Minimum direct gaps: crystals that contain selenium

This table holds calculated minimum direct gaps for 10 crystals that contain selenium. The method is optB88-vdW, and the program is Quantum ESPRESSO. All structures were first relaxed with PBE. The calculations here then started from them. The mean atomic mass is not a calculated result. It follows from the formula.

```
crystal,structure,mean atomic mass (u),minimum direct gap (eV)
Mg3Se2S,P3m1,44,2.60
Zn2SeS,R3m,60,1.21
MgZnSeS,P3m1,50,1.48
Zn3Se2S,P3m1,64,1.11
ZnCdSeS,P3m1,72,0.51
ZnCdSe2,P-4m2,84,0.61
Cd3Se2S,P3m1,88,0.40
Cd2SeS,R3m,84,0.40
Pb2SeS,Pmm2,131,0.50
Mg4CdSe5,R3m,60,1.57
```

Crystals with a higher mean atomic mass mostly have a smaller minimum direct gap. Cd2SeS and Pb2SeS are one counterexample. The mean atomic mass of Pb2SeS (131 u) is higher than that of Cd2SeS (84 u), but the minimum direct gap of Pb2SeS (0.50 eV) is larger than that of Cd2SeS (0.40 eV). If we group by whether the crystals contain magnesium, the 3 that do average 1.88 eV in minimum direct gap, and the others 0.68 eV.